Table of band gaps for a set of crystals of two elements

This table brings together the band gaps of 10 crystals of two elements. The numbers come from calculations with LDA in Elk. The crystal structures were relaxed beforehand with HSE06+D3. The mean atomic mass in the table is not a calculated result but follows directly from each formula.

```
crystal,mean atomic mass (u),band gap (eV)
SnS2 (CdI2 type),61,1.39
MoS2 (P6_3/mmc),53,0.89
SnSe2 (CdI2 type),92,0.57
ZrS2 (CdI2 type),52,0.87
ZrSe2 (R-3m),83,0.20
CO2 (Pa-3),15,6.52
HfSe2 (R-3m),112,0.27
Sb2Se3 (P-3m1),96,0.15
NiO2 (CdI2 type),30,0.86
SiS2 (CdI2 type),31,1.24
```

CO2 stands out with the largest band gap in the table (6.52 eV), and Sb2Se3 has the smallest band gap (0.15 eV). Sorting the table by band gap shows that the mean atomic mass mostly goes the other way, so a larger band gap tends to go with a lower mean atomic mass. Not every crystal fits, though. SnS2 has a band gap of 1.39 eV against 0.86 eV for NiO2, but its mean atomic mass, at 61 u, is higher than the 30 u of NiO2. Splitting the table helps here: crystals that contain selenium (4 of them) average 0.30 eV in band gap, the remaining ones 1.96 eV.